For 17 crystals of space group C2/m, the linear thermal expansion coefficient at 300 K, mean nearest-neighbour distance and band gap were calculated with PBEsol using VASP, and the results are collected in the table below.

```json
[
  {"crystal": "AlNi", "linear thermal expansion at 300 K (×10⁻⁶/K)": 11.0, "mean nearest-neighbour distance (Å)": 2.43, "band gap (eV)": 0.000},
  {"crystal": "TaSb2", "linear thermal expansion at 300 K (×10⁻⁶/K)": 7.5, "mean nearest-neighbour distance (Å)": 2.84, "band gap (eV)": 0.000},
  {"crystal": "Ga2O3", "linear thermal expansion at 300 K (×10⁻⁶/K)": 5.1, "mean nearest-neighbour distance (Å)": 1.87, "band gap (eV)": 2.207},
  {"crystal": "Na2LiCo3O6", "linear thermal expansion at 300 K (×10⁻⁶/K)": 13.4, "mean nearest-neighbour distance (Å)": 1.99, "band gap (eV)": 0.856},
  {"crystal": "TaP2", "linear thermal expansion at 300 K (×10⁻⁶/K)": 5.0, "mean nearest-neighbour distance (Å)": 2.44, "band gap (eV)": 0.000},
  {"crystal": "GaIn2Cu3O6", "linear thermal expansion at 300 K (×10⁻⁶/K)": 4.8, "mean nearest-neighbour distance (Å)": 1.90, "band gap (eV)": 0.460},
  {"crystal": "BaSrCd4As4", "linear thermal expansion at 300 K (×10⁻⁶/K)": 14.3, "mean nearest-neighbour distance (Å)": 2.81, "band gap (eV)": 0.197},
  {"crystal": "Na3LuY2S6", "linear thermal expansion at 300 K (×10⁻⁶/K)": 17.1, "mean nearest-neighbour distance (Å)": 2.73, "band gap (eV)": 2.118},
  {"crystal": "Ca2MgC3N6", "linear thermal expansion at 300 K (×10⁻⁶/K)": 10.1, "mean nearest-neighbour distance (Å)": 1.52, "band gap (eV)": 3.574},
  {"crystal": "Na2LiY3S6", "linear thermal expansion at 300 K (×10⁻⁶/K)": 21.4, "mean nearest-neighbour distance (Å)": 2.74, "band gap (eV)": 2.080},
  {"crystal": "NbP2", "linear thermal expansion at 300 K (×10⁻⁶/K)": 5.2, "mean nearest-neighbour distance (Å)": 2.45, "band gap (eV)": 0.000},
  {"crystal": "ScGa2Cu3O6", "linear thermal expansion at 300 K (×10⁻⁶/K)": 5.5, "mean nearest-neighbour distance (Å)": 1.88, "band gap (eV)": 1.456},
  {"crystal": "Mg3As2", "linear thermal expansion at 300 K (×10⁻⁶/K)": 16.5, "mean nearest-neighbour distance (Å)": 2.66, "band gap (eV)": 0.828},
  {"crystal": "Ga2InCu3O6", "linear thermal expansion at 300 K (×10⁻⁶/K)": 5.8, "mean nearest-neighbour distance (Å)": 1.89, "band gap (eV)": 0.660},
  {"crystal": "TaAs2", "linear thermal expansion at 300 K (×10⁻⁶/K)": 6.6, "mean nearest-neighbour distance (Å)": 2.60, "band gap (eV)": 0.000},
  {"crystal": "TiO2", "linear thermal expansion at 300 K (×10⁻⁶/K)": 3.4, "mean nearest-neighbour distance (Å)": 1.85, "band gap (eV)": 2.764},
  {"crystal": "K3LaY2Te6", "linear thermal expansion at 300 K (×10⁻⁶/K)": 18.2, "mean nearest-neighbour distance (Å)": 3.18, "band gap (eV)": 1.275}
]
```

Na2LiY3S6 tops the table for linear thermal expansion coefficient at 300 K with 21.4 ×10⁻⁶/K, while TiO2 comes last with 3.4 ×10⁻⁶/K. On the whole, the linear thermal expansion coefficient at 300 K tends to rise with the mean nearest-neighbour distance.

The tendency does not hold for TaP2 and Ca2MgC3N6. The mean nearest-neighbour distance is 2.44 Å for TaP2 and 1.52 Å for Ca2MgC3N6, while the linear thermal expansion coefficient at 300 K is 5.0 ×10⁻⁶/K and 10.1 ×10⁻⁶/K respectively, so the linear thermal expansion coefficient at 300 K of TaP2 is smaller. Averaged over the 3 crystals that contain yttrium, the linear thermal expansion coefficient at 300 K is 18.9 ×10⁻⁶/K. The remaining crystals average 8.2 ×10⁻⁶/K. A steady rise in the linear thermal expansion coefficient at 300 K is seen when a single element is taken down its group: TaP2 5.0 ×10⁻⁶/K, TaAs2 6.6 ×10⁻⁶/K, TaSb2 7.5 ×10⁻⁶/K.